The table below gives the mean nearest-neighbour distance, Poisson's ratio and transverse speed of sound of 13 crystals that contain copper. I calculated all values with SevenNet-l3i5 in SevenNet 0.13.0.

| crystal | mean nearest-neighbour distance (Å) | Poisson's ratio | transverse speed of sound (km/s) |
|---|---|---|---|
| AlCuPt2 (I-4m2) | 2.6428 | 0.425 | 1.5 |
| CoCu (P-3m1) | 2.4840 | 0.376 | 2.5 |
| Mn2AlInCd2Cu2 (P4mm) | 2.7187 | 0.356 | 1.8 |
| LaAl2Cu3O6 (C2/m) | 1.9180 | 0.323 | 3.2 |
| CoCu2 (I4/mmm) | 2.4697 | 0.372 | 2.4 |
| AlInCu2Te4 (I-4) | 2.6395 | 0.318 | 1.9 |
| MgCoCu2O4 (Cm) | 1.9620 | 0.403 | 2.0 |
| Y2InCu (P4/mmm) | 3.1688 | 0.346 | 1.9 |
| Cu2AgPt (R3m) | 2.6175 | 0.378 | 2.0 |
| TaCuAg2Te4 (P-42m) | 2.6609 | 0.270 | 1.2 |
| CoCu (Cmmm) | 2.5125 | 0.357 | 2.7 |
| Ni4CuAuSn2 (Amm2) | 2.6027 | 0.400 | 1.7 |
| MnCu3O4 (Fmmm) | 1.9782 | 0.420 | 2.0 |

Crystals with a higher transverse speed of sound mostly have a smaller mean nearest-neighbour distance. The tendency does not hold for CoCu (Cmmm) and MgCoCu2O4. The transverse speed of sound is 2.7 km/s for CoCu (Cmmm) and 2.0 km/s for MgCoCu2O4, so it is higher for CoCu (Cmmm), whereas the mean nearest-neighbour distance of CoCu (Cmmm) (2.5125 Å) is larger than that of MgCoCu2O4 (1.9620 Å). Y2InCu and AlCuPt2 also depart from the tendency. Although the transverse speed of sound of Y2InCu is higher, at 1.9 km/s compared with 1.5 km/s for AlCuPt2, its mean nearest-neighbour distance (3.1688 Å) is larger than that of AlCuPt2 (2.6428 Å). Among these crystals, the mean nearest-neighbour distance reaches its maximum of 3.1688 Å for Y2InCu and its minimum of 1.9180 Å for LaAl2Cu3O6.